# Mean nearest-neighbour distance, Debye temperature and lattice parameter c across crystals of space group I-42d that contain selenium

The table lists the mean nearest-neighbour distance, Debye temperature and lattice parameter c of 6 crystals of space group I-42d that contain selenium, calculated with PBEsol in SIESTA. Unlike the other columns, the mean atomic mass is taken from the formula.

\begin{tabular}{lrrrr}
\hline
crystal & mean atomic mass (u) & mean nearest-neighbour distance (Å) & elastic Debye temperature (K) & c (Å) \\
\hline
LiGaSe2 & 58.65 & 2.46 & 234.3 & 10.936 \\
Ga2SiSe & 61.63 & 2.44 & 318.9 & 11.554 \\
LiInSe2 & 69.93 & 2.55 & 189.0 & 11.794 \\
Ga2GeSe & 72.76 & 2.47 & 281.5 & 11.661 \\
GaCuSe2 & 72.80 & 2.43 & 263.2 & 11.220 \\
Cd2SeS & 83.96 & 2.54 & 185.4 & 11.839 \\
\hline
\end{tabular}

Crystals with a larger mean nearest-neighbour distance mostly have a lower Debye temperature. Ga2SiSe goes against this: its mean nearest-neighbour distance is larger than that of GaCuSe2 (2.44 Å against 2.43 Å), yet its Debye temperature is higher (318.9 K against 263.2 K). Ga2SiSe has the highest Debye temperature in the table, 318.9 K, and Cd2SeS the lowest Debye temperature, 185.4 K.